Calculated formation energy and mean nearest-neighbour distance are given for 15 crystals of space group Imm2, using MACE-MPA-0 as implemented in MACE 0.3.16.

| crystal | formation energy (eV/atom) | mean nearest-neighbour distance (Å) |
|---|---|---|
| HfNbSnO6 | -2.566 | 2.19 |
| SrAl2Ga2 | -0.337 | 2.77 |
| TaVWC3 | -0.333 | 2.13 |
| BaSrRu2O6 | -1.879 | 2.14 |
| MgZn2CdGe2O8 | -1.787 | 1.97 |
| TiNbP2 | -1.056 | 2.49 |
| TiAl2Ru2W | -0.291 | 2.61 |
| Cd5SeS4 | -0.641 | 2.59 |
| HfTiCrN3 | -1.315 | 2.10 |
| AlGa3InSb5 | -0.150 | 2.71 |
| Al4GaP5 | -0.591 | 2.38 |
| Mg2GeH2O5 | -2.076 | 1.53 |
| Mg2Zn3O5 | -2.042 | 1.99 |
| ZrHfPb2O6 | -2.660 | 2.12 |
| CoNi2Si3Ge3 | -0.252 | 2.40 |

In general, formation energy and mean nearest-neighbour distance rise together in this set. An exception is TaVWC3, whose formation energy of -0.333 eV/atom exceeds that of TiNbP2 (-1.056 eV/atom), yet whose mean nearest-neighbour distance (2.13 Å) is smaller than that of TiNbP2 (2.49 Å). A further exception is MgZn2CdGe2O8: its formation energy of -1.787 eV/atom is higher than the -2.566 eV/atom of HfNbSnO6, yet its mean nearest-neighbour distance of 1.97 Å is smaller than that of HfNbSnO6 (2.19 Å).